This table gives mean nearest-neighbour distance, minimum optical phonon frequency and maximum zone-centre phonon frequency without LO shift for 9 crystals that contain aluminium. The values are not measured. They were calculated with SevenNet-0, using SevenNet.

| crystal | mean nearest-neighbour distance (Å) | min. optical phonon at Γ (cm⁻¹) | max. phonon at Γ, no LO shift (cm⁻¹) |
|---|---|---|---|
| Zn2Al3 (C2/m) | 2.794 | 56.25 | 223 |
| Ta3AlRu8 (R3m) | 2.672 | −78.70 | 366 |
| Al4NiAgIr2 (Cmmm) | 2.609 | 30.97 | 364 |
| Al4Ni2PtRu (R-3m) | 2.533 | 72.03 | 296 |
| Al2CoCu (Pmc2_1) | 2.462 | 92.25 | 404 |
| Al6AsP5 (P3m1) | 2.387 | 51.21 | 413 |
| TiAlBi2O6 (P4/mmm) | 2.086 | −163.30 | 556 |
| Ti2AlAgO6 (P4/mmm) | 2.055 | −315.25 | 823 |
| VAlO4 (P-42_1m) | 1.834 | −119.33 | 895 |

Among these crystals, the minimum optical phonon frequency ranges from −315.25 cm⁻¹ for Ti2AlAgO6 to 92.25 cm⁻¹ for Al2CoCu. Crystals with a higher minimum optical phonon frequency mostly have a lower maximum zone-centre phonon frequency without LO shift. This is a tendency, not a strict rule. Compare Al2CoCu and Zn2Al3. Al2CoCu has the higher minimum optical phonon frequency, 92.25 cm⁻¹ against 56.25 cm⁻¹. Its maximum zone-centre phonon frequency without LO shift, however, is higher: 404 cm⁻¹ against 223 cm⁻¹. The 3 crystals that contain oxygen have a mean minimum optical phonon frequency of −199.29 cm⁻¹. The mean for the other crystals is 37.34 cm⁻¹.

A reminder on reading the phonon table: negative entries are not real negative frequencies but imaginary ones. Where they appear, the structure is not stable in this form.